What follows are the calculated mean nearest-neighbour distance and minimum direct gap of 12 crystals that contain aluminium. The method was PBE, and the program was VASP.

| crystal | structure | mean nearest-neighbour distance (Å) | minimum direct gap (eV) |
|---|---|---|---|
| Sc4AlInSb6 | Cm | 2.807 | 0.9 |
| LaTa2AlSe8 | C2 | 2.529 | 0.5 |
| AlGaIn3P5 | Cm | 2.439 | 1.0 |
| AlInS3 | R-3c | 2.439 | 1.1 |
| Ga3AlN4 | R-3m | 2.102 | 1.4 |
| LuScAlN3 | I4mm | 2.088 | 0.5 |
| SrZrAl2O6 | P4/mmm | 1.997 | 2.3 |
| AlBiO3 | P6_3/mmc | 1.981 | 1.6 |
| CaZrAl2O6 | I-42m | 1.967 | 2.8 |
| Ga3AlN4 | P3m1 | 1.942 | 2.1 |
| AlGa3Cu4O8 | P-3m1 | 1.906 | 1.6 |
| ScAlCu2O4 | C2/m | 1.899 | 2.0 |

In most cases, the crystals with the larger mean nearest-neighbour distance show the smaller minimum direct gap. The tendency does not hold for SrZrAl2O6 and AlGa3Cu4O8. Of the two, SrZrAl2O6 has the larger mean nearest-neighbour distance, at 1.997 Å compared with 1.906 Å. But its minimum direct gap of 2.3 eV is larger than the 1.6 eV of AlGa3Cu4O8. Take AlBiO3 and CaZrAl2O6. Their mean nearest-neighbour distance is almost equal, at 1.981 Å and 1.967 Å. Yet the minimum direct gap is 1.6 eV for one and 2.8 eV for the other.